Below are 8 films with (11-20) faces. For each one the table gives the work function and mean nearest-neighbour distance, as calculated with LDA in VASP 6.6.1.

| crystal | crystal structure | film | work function (eV) | mean nearest-neighbour distance (Å) |
|---|---|---|---|---|
| Mg5Al6In4(11-20) | – | 7 Å, In at the surface | 3.89 | 2.8777 |
| GaAlSb2(11-20) | R3m | 6.5 Å | 5.00 | 2.6335 |
| IrMo(11-20) | WC type | 5.5 Å | 4.81 | 2.5785 |
| ZnCu(11-20) | R-3m | 5.2 Å | 4.61 | 2.4404 |
| ZnCu3(11-20) | R-3m | 3.8 Å | 4.37 | 2.4129 |
| MoP(11-20) | WC type | 6.4 Å | 4.82 | 2.3838 |
| TaNb2N3(11-20) | – | 9 Å, Ta at the surface | 4.72 | 2.1276 |
| ZrTiN2(11-20) | R-3m | 6.2 Å | 3.24 | 2.0257 |

Knowing the work function of a crystal in this set tells you little about its mean nearest-neighbour distance. The largest work function in the table belongs to GaAlSb2(11-20) (5.00 eV). The smallest work function belongs to ZrTiN2(11-20) (3.24 eV).